For this screening we calculated the defect formation energy and maximum shift of a host atom of 9 indium interstitials using PET-OMat-S+D3(BJ) as implemented in UPET 0.3.1, and the results are collected in the table.

```
crystal     crystal structure                             defect  defect formation energy (eV)  max. shift of a host atom (Å)
InAs                 wurtzite  In interstitial, cell of 37 atoms                           1.8                           0.21
In2SeS                    R3m  In interstitial, cell of 29 atoms                           1.6                           0.46
InN                  wurtzite  In interstitial, cell of 37 atoms                           5.5                           1.07
AlInO3               P6_3/mmc  In interstitial, cell of 31 atoms                           6.4                           1.17
Al2InP3                  P3m1  In interstitial, cell of 25 atoms                           3.9                           1.74
GaIn2N3                  P3m1  In interstitial, cell of 37 atoms                           4.4                           2.01
GaIn3Se2S2               P3m1  In interstitial, cell of 33 atoms                           1.0                           2.52
GaIn3N4                   R3m  In interstitial, cell of 33 atoms                           5.5                           2.68
GaIn5P6                  P3m1  In interstitial, cell of 37 atoms                           2.2                           2.70
```

The defect formation energy spans from 1.0 eV for the In interstitial in GaIn3Se2S2 up to 6.4 eV for the In interstitial in AlInO3. In this table, the maximum shift of a host atom and the defect formation energy show no clear relation to each other. The maximum shift of a host atom hardly separates the In interstitial in GaIn3N4 from the In interstitial in GaIn5P6 (2.68 Å against 2.70 Å), while the defect formation energy does, at 5.5 eV and 2.2 eV.